This table covers 13 point defects in crystals that contain silicon. The maximum gap near the Fermi level and defect formation energy shown for each were computed with PBE, and the runs were done in GPAW.

```
crystal     crystal structure                                                       defect  max. gap near the Fermi level (eV)  defect formation energy (eV)
Si4SnC5                   R3m                            Sn interstitial, cell of 31 atoms                               0.644                         9.241
SiO2                       C2                   Si vacancy (site 2 of 3), cell of 23 atoms                               4.437                         7.686
SiC                      P3m1                   Si vacancy (site 2 of 5), cell of 39 atoms                               0.431                         6.726
Mg4SiGeO8                Ima2                    O vacancy (site 5 of 6), cell of 27 atoms                               2.123                         6.482
Mg2SiGeN4                  Pc             Ge-on-N antisite (site 2 of 4), cell of 32 atoms                               1.650                         5.753
SiSn3O8                  Cmmm                   O vacancy (next to 1 Si), cell of 23 atoms                               1.868                         3.642
Si3Ge3N8                 R-3m            Ge-on-Si antisite (6-fold site), cell of 28 atoms                               1.714                         2.331
Si6GeC5                  P31m                             H interstitial, cell of 37 atoms                               0.650                         2.120
Si2P2O                 Cmc2_1                            Cu interstitial, cell of 31 atoms                               1.110                         1.228
SiGeSn2O8                Cmmm                             H interstitial, cell of 25 atoms                               1.202                         0.914
Al4SiGeS10             Pmn2_1                    S vacancy (site 4 of 8), cell of 31 atoms                               1.915                         0.680
Si2Sn                    C2/m  Sn-on-Si antisite (next to 3 Si and 1 Sn), cell of 36 atoms                               0.295                         0.320
Si2GeN4                P2_1/m                          Si-on-Ge antisite, cell of 28 atoms                               3.564                        −2.422
```

The maximum gap near the Fermi level spans from 0.295 eV for the Sn-on-Si antisite in Si2Sn to 4.437 eV for the Si vacancy in SiO2. We see no clear trend linking the defect formation energy to the maximum gap near the Fermi level in this set. Taking only the 3 crystals that contain carbon, the mean maximum gap near the Fermi level is 0.575 eV. The remaining crystals average 1.988 eV.

All defects here are neutral. Their energies refer to atoms exchanged with the pure elements.